Calculated density and lattice parameter a of crystals with the cubic perovskite structure that contain oxygen

Calculations with PBE+U in SIESTA 5.4.2 were carried out for 7 crystals with the cubic perovskite structure that contain oxygen. The resulting density and lattice parameter a are summarized in the table. No calculation is required for the mean atomic mass, which is determined by the formula.

| crystal | mean atomic mass (u) | density (g/cm³) | a (Å) |
|---|---|---|---|
| CaTiO3 | 27.19 | 3.780 | 3.909 |
| TiSnO3 | 42.91 | 5.721 | 3.964 |
| PbTiO3 | 60.61 | 7.955 | 3.985 |
| SrTiO3 | 36.70 | 4.884 | 3.966 |
| BaTiO3 | 46.64 | 5.852 | 4.045 |
| TiGeO3 | 33.70 | 4.723 | 3.898 |
| MgTiO3 | 24.03 | 3.463 | 3.862 |

- Crystals with a higher mean atomic mass tend to have a larger lattice parameter a as well.
- An exception to this tendency is provided by TiSnO3 and SrTiO3: TiSnO3 has the higher mean atomic mass of the two (42.91 u against 36.70 u), yet its lattice parameter a (3.964 Å) is smaller than that of SrTiO3 (3.966 Å).
- In the sequence MgTiO3 3.862 Å, CaTiO3 3.909 Å, SrTiO3 3.966 Å, BaTiO3 4.045 Å, only one element changes, moving down its group, and the lattice parameter a increases throughout.
- The largest lattice parameter a in the table is found for BaTiO3 (4.045 Å), and the smallest lattice parameter a for MgTiO3 (3.862 Å).